For this sheet I ran optB88-vdW calculations in CP2K 2026.2 on 18 crystals of space group Imm2. The table gives the resulting band gap and density.

| crystal | band gap (eV) | density (g/cm³) |
|---|---|---|
| Cd5Hg2Te6Se | 0.00 | 5.99 |
| SiGe | 0.63 | 3.78 |
| Ti2WMoCN | 0.00 | 8.77 |
| P3N5 | 2.65 | 3.59 |
| ScHfW2Mo2 | 0.00 | 11.86 |
| Al2GaSb3 | 0.68 | 4.45 |
| AlB3N4 | 2.65 | 2.28 |
| AlGa4As5 | 0.26 | 4.71 |
| Ba3SrBiSb | 0.00 | 5.21 |
| ReWMo2S8 | 0.00 | 6.23 |
| AlGa4Sb3As2 | 0.00 | 4.91 |
| Al5As4P | 1.70 | 3.36 |
| Zr2NbCN2 | 0.00 | 7.23 |
| Ge3SnSe2S2 | 0.52 | 4.79 |
| Ti2Mo2CN | 0.00 | 6.80 |
| Si3Ge2 | 0.54 | 3.50 |
| Mo2Te3S | 0.37 | 6.59 |
| Si2Ge3Sn | 0.19 | 4.44 |

In most cases, the crystal with the larger band gap has the lower density. The tendency does not hold for Mo2Te3S and AlGa4Sb3As2: although the band gap of Mo2Te3S (0.37 eV) is larger than that of AlGa4Sb3As2 (0.00 eV), the density of Mo2Te3S (6.59 g/cm³) is higher than that of AlGa4Sb3As2 (4.91 g/cm³). Of the crystals in the table, 3 contain tungsten. Their mean density is 8.95 g/cm³, against 4.78 g/cm³ for the remaining ones.